# Calculated density, volume per atom and minimum direct gap of crystals that contain sulfur

Using VASP 6.6.1, we computed the density, volume per atom and minimum direct gap of 8 crystals that contain sulfur at the r2SCAN+rVV10 level. The results are listed in the table. Unlike the other columns, the mean atomic mass does not result from the calculations and is obtained from the formula alone.

```
crystal      structure  density (g/cm³)  volume per atom (Å³)  mean atomic mass (u)  minimum direct gap (eV)
TiSn2S6          P-31m              4.0                  22.1                  53.1                     0.56
Pb4Bi2Te2S5       R-3m              7.5                  28.5                 127.9                     0.65
Mo2TeSe2S         P3m1              6.7                  21.1                  84.9                     0.74
Ba2SO           P4/mmm              4.9                  27.6                  80.7                     1.92
HfS2              R-3m              5.5                  24.4                  80.9                     2.16
GeS2              Ibam              3.0                  25.5                  45.6                     2.26
SnS2              Ibam              3.5                  28.9                  60.9                     2.41
NaYS2             R-3m              3.3                  22.3                  44.0                     3.49
```

The density and the minimum direct gap are inversely correlated: where the density is higher, the minimum direct gap is usually smaller. Comparing Mo2TeSe2S and TiSn2S6 shows a deviation from this behaviour, since Mo2TeSe2S combines a higher density (6.7 g/cm³ against 4.0 g/cm³) with a minimum direct gap that is larger (0.74 eV against 0.56 eV). Among the crystals considered, NaYS2 has the largest minimum direct gap (3.49 eV), whereas TiSn2S6 has the smallest minimum direct gap (0.56 eV).